**A table of computed change in volume per atom and distance to the site's neighbours for lithium-doped crystals**

The table lists 10 lithium-doped crystals with their change in volume per atom and distance to the site's neighbours. We calculated these values with PBE, using VASP 6.6.1.

| crystal | crystal structure | defect | change in volume (%) | mean distance to neighbours (Å) |
|---|---|---|---|---|
| Cr2CuS4 | spinel | Li-doped, cell of 28 atoms | 0.961 | 2.33 |
| MgAl2C2 | P-3m1 | Li-doped, cell of 45 atoms | −0.198 | 2.64 |
| Si7C | P-43m | Li-doped, cell of 32 atoms | −0.746 | 2.03 |
| Mg2CoO4 | spinel | Li-doped, cell of 28 atoms | −0.773 | 2.13 |
| ZnCdTe2 | P3m1 | Li-doped, cell of 36 atoms | −0.066 | 2.77 |
| CdSiO3 | R32 | Li-doped, cell of 40 atoms | −1.884 | 1.90 |
| Mg4SiGe | P4/mmm | Li-doped, cell of 24 atoms | −0.464 | 2.76 |
| MgZnO2 | P3m1 | Li-doped, cell of 36 atoms | −0.647 | 2.02 |
| SnF2 | P4_12_12 | Li-doped, cell of 24 atoms | −6.766 | 2.02 |
| MgZnF4 | P-42_1m | Li-doped, cell of 24 atoms | −1.934 | 2.08 |

- At 2.77 Å, Li-doped ZnCdTe2 shows the largest distance to the site's neighbours of the set. Li-doped CdSiO3 shows the smallest, with 1.90 Å.
- Crystals with a larger distance to the site's neighbours tend to have a larger change in volume per atom. The trend is not strict.
- Compare Li-doped MgZnF4 with Li-doped MgZnO2. The distance to the site's neighbours is larger for Li-doped MgZnF4 (2.08 Å against 2.02 Å). The change in volume per atom is smaller for Li-doped MgZnF4 (−1.934 % against −0.647 %).
- The comparison of Li-doped Mg4SiGe with Li-doped Cr2CuS4 gives another counterexample. For Li-doped Mg4SiGe, the distance to the site's neighbours is 2.76 Å, and for Li-doped Cr2CuS4, it is 2.33 Å. Despite the larger distance to the site's neighbours, Li-doped Mg4SiGe has a change in volume per atom of −0.464 %, which is smaller than the 0.961 % of Li-doped Cr2CuS4.
- For the 3 crystals that contain oxygen, the distance to the site's neighbours averages 2.02 Å. For the others, it averages 2.38 Å.